# Calculated volume per atom and density of crystals of space group P1

The following table covers 19 crystals of space group P1. The volume per atom and density given there were calculated in VASP 6.6.1 with PBE.

| crystal | volume per atom (Å³) | density (g/cm³) |
|---|---|---|
| Pt9Rh7 | 14.9 | 17.2 |
| CuAu2Rh5 | 14.8 | 13.6 |
| ZnPt9Si6 | 15.4 | 13.4 |
| Ru3B2 | 11.1 | 9.7 |
| Nb3WC4 | 11.1 | 9.6 |
| DyAgH2 | 13.2 | 8.6 |
| TiTa3Si8 | 14.6 | 7.7 |
| AlGaInTlP4 | 23.9 | 4.7 |
| MgSnN | 18.9 | 4.6 |
| MoSi7 | 15.6 | 3.9 |
| AlGa2P3 | 20.9 | 3.4 |
| Al5Ga4In2BP12 | 20.8 | 3.4 |
| Si4N | 14.2 | 3.0 |
| Al4B3P | 12.4 | 2.9 |
| B3P2 | 11.3 | 2.8 |
| Cd2S5 | 34.3 | 2.7 |
| Al2O | 14.7 | 2.6 |
| Na4AgS3 | 31.1 | 2.0 |
| LiBe | 12.0 | 1.1 |

- In this table, the volume per atom and the density do not appear to be related in any clear way.
- The density of a crystal equals its mean atomic mass over its volume per atom. If the mass is given in u and the volume in Å³, a factor of 1.6605 converts the quotient to g/cm³.
- Ru3B2 and B3P2 have nearly the same volume per atom (11.1 Å³ and 11.3 Å³) but clearly different values of density (9.7 g/cm³ and 2.8 g/cm³).